Results for crystals that contain gallium: minimum direct gaps

Listed are 10 crystals that contain gallium with their minimum direct gaps, as calculated in the unnamed code with r2SCAN+D3(BJ)-ATM. The structures used here came from an earlier relaxation with r2SCAN. Unlike the other columns, the mean atomic mass followed directly from the formula.

```
crystal     structure  mean atomic mass (u)  minimum direct gap (eV)
ScGaSiGeO7         P1                    30                      4.7
Ga2O3            R-3c                    37                      3.8
Ga2SiGeO7          Cm                    32                      3.6
Ga2O3            C2/m                    37                      3.1
AlGa2AsP2        P3m1                    51                      1.8
AlGaIn2P4          Cm                    56                      1.7
Al2Ga2As3P      P-4m2                    56                      1.6
AlGa4As5          R3m                    68                      1.1
GaInS3            R3c                    56                      1.0
Al3Ga4Sb7         R3m                    87                      0.7
```

The largest minimum direct gap was found for ScGaSiGeO7, at 4.7 eV. The smallest minimum direct gap was that of Al3Ga4Sb7, at 0.7 eV. In most pairs of crystals, the one with the higher mean atomic mass had the smaller minimum direct gap. The comparison of Ga2O3 (R-3c) with Ga2SiGeO7 ran the other way. With 37 u against 32 u, Ga2O3 (R-3c) had the higher mean atomic mass, yet its minimum direct gap of 3.8 eV was larger than the 3.6 eV of Ga2SiGeO7. The 4 crystals that contain oxygen had a mean minimum direct gap of 3.8 eV, the others one of 1.3 eV.